# Crystals of space group P-3m1: minimum direct gap and mean nearest-neighbour distance

The table lists the minimum direct gap and mean nearest-neighbour distance of 13 crystals of space group P-3m1. All values were calculated with PBEsol in VASP.

```
crystal,minimum direct gap (eV),mean nearest-neighbour distance (Å)
KAgBr2,2.22,2.9615
K2AgCl3,2.71,2.9259
Sc2Ge2Te5,0.73,2.8856
BaAg2Se2,0.47,2.8095
Mg3Se2S,2.61,2.6680
Cs4PdPtC4,1.46,2.2142
Sc2CF2,1.33,2.2022
Na2ScInO4,1.26,2.1231
ScIn3O6,1.30,2.1176
LaYSc2O6,3.24,2.1052
Al2BN3,3.99,1.9167
ScAl3O6,4.20,1.8930
Li2InRhO4,0.38,1.8582
```

There is no obvious link between the minimum direct gap and the mean nearest-neighbour distance here. By mean nearest-neighbour distance, KAgBr2 comes out on top with 2.9615 Å and Li2InRhO4 at the bottom with 1.8582 Å.